Using VASP with PBEsol, I calculated the minimum direct gap and effective hole mass of 7 crystals that contain lithium, as listed below. The mean atomic mass was not a result of the calculations but followed from the formula.

| crystal | structure | minimum direct gap (eV) | mean atomic mass (u) | hole mass (mₑ) |
|---|---|---|---|---|
| LiPbBr3 | cubic perovskite | 1.4 | 91 | 0.13 |
| BaLiTeF | P4/nmm | 2.6 | 73 | 0.63 |
| LiSbO2 | C2/c | 2.0 | 40 | 0.94 |
| LiTaNbHO6 | R3 | 3.2 | 38 | 1.65 |
| LiMgAs | Pnma | 1.3 | 35 | 0.30 |
| LiAgH2 | R-3m | 0.7 | 29 | 0.12 |
| LiNb2HO6 | R3 | 3.2 | 29 | 1.71 |

There was a general tendency for a larger effective hole mass to go with a larger minimum direct gap. LiSbO2 and BaLiTeF did not fit this. The effective hole mass of LiSbO2 was larger (0.94 mₑ against 0.63 mₑ), but its minimum direct gap was smaller, 2.0 eV against 2.6 eV. The smallest effective hole mass belonged to LiAgH2 (0.12 mₑ) and the largest effective hole mass to LiNb2HO6 (1.71 mₑ).